For 8 crystals of space group F-43m that contain sulfur, the shear modulus, bulk modulus and lattice parameter a were calculated with SevenNet-l3i5 using SevenNet 0.13.0, and the results are collected in the table below.

| crystal | shear modulus (GPa) | bulk modulus (GPa) | a (Å) |
|---|---|---|---|
| Mn4ZnCdS8 | 17.64 | 80.3 | 9.937 |
| LiZr4CuS8 | 18.68 | 74.5 | 10.534 |
| LiHf4CuS8 | 20.23 | 76.8 | 10.428 |
| CrFeNi4S8 | 20.40 | 113.8 | 9.493 |
| LiMn4CuS8 | 23.55 | 78.0 | 9.761 |
| Lu4MgHgS8 | 23.83 | 65.4 | 11.072 |
| AlW4S8 | 32.48 | 90.5 | 9.768 |
| VCr4CuS8 | 34.51 | 89.6 | 9.986 |

Crystals with a larger lattice parameter a generally have a lower bulk modulus, although the trend is not without exceptions. For VCr4CuS8 and LiMn4CuS8 the pattern is reversed: VCr4CuS8 has the larger lattice parameter a (9.986 Å vs 9.761 Å) but the higher bulk modulus (89.6 GPa vs 78.0 GPa). At 11.072 Å, the lattice parameter a of Lu4MgHgS8 is the largest in the set. At the other end, CrFeNi4S8 has a lattice parameter a of 9.493 Å.